### Change in volume per atom, maximum gap near the Fermi level, substitution energy and distance to the site's neighbours of point defects in crystals that contain molybdenum, calculated values

This entry collects the change in volume per atom, maximum gap near the Fermi level, substitution energy and distance to the site's neighbours of 9 point defects in crystals that contain molybdenum. The values are results of PBE+D3(BJ) calculations performed with GPAW 26.7.0.

```
crystal      crystal structure                                                               defect  change in volume (%)  max. gap near the Fermi level (eV)  substitution energy (eV)  mean distance to neighbours (Å)
Mo4Te3Se2S3               P3m1                                           Re-doped, cell of 36 atoms                 −0.61                               0.205                     1.225                            2.605
MoTeSe                   P-6m2                                           Sb-doped, cell of 24 atoms                 −0.13                               0.267                     0.975                            2.734
MoSeS                   P6_3mc  P-doped, +1.5% biaxial strain in the (0001) plane, cell of 24 atoms                 −1.64                               0.276                     1.571                            2.413
WMoSe2S2                  P3m1                                            I-doped, cell of 24 atoms                  1.87                               0.340                     1.498                            2.789
MoS2                  P6_3/mmc    P-doped, +1% biaxial strain in the (0001) plane, cell of 24 atoms                 −1.82                               0.353                     1.697                            2.415
WMoTeS3                   P3m1                                           Re-doped, cell of 24 atoms                 −0.89                               0.386                     1.321                            2.545
Mo2SeS3                    R3m                                            V-doped, cell of 24 atoms                 −1.57                               0.483                    −0.039                            2.356
WMoSe3S                   P3m1                                           Br-doped, cell of 24 atoms                 −0.14                               0.510                     0.983                            2.608
Mo4Se7S                   P3m1                                           Cl-doped, cell of 36 atoms                 −0.69                               0.588                     0.648                            2.478
```

The largest distance to the site's neighbours in the table belongs to I-doped WMoSe2S2 (2.789 Å). The smallest is that of V-doped Mo2SeS3 (2.356 Å). In general, a larger change in volume per atom is accompanied by a larger distance to the site's neighbours, though the relation is not strict. An exception is found in V-doped Mo2SeS3 and P-doped MoS2. The change in volume per atom of V-doped Mo2SeS3 is larger (−1.57 % against −1.82 %), but its distance to the site's neighbours, at 2.356 Å, is smaller than that of P-doped MoS2, at 2.415 Å. Of the crystals listed, 3 contain tungsten. Their mean distance to the site's neighbours is 2.647 Å, compared with 2.500 Å for the others. Only neutral defects are treated, and the pure elements serve as the reservoirs with which atoms are exchanged.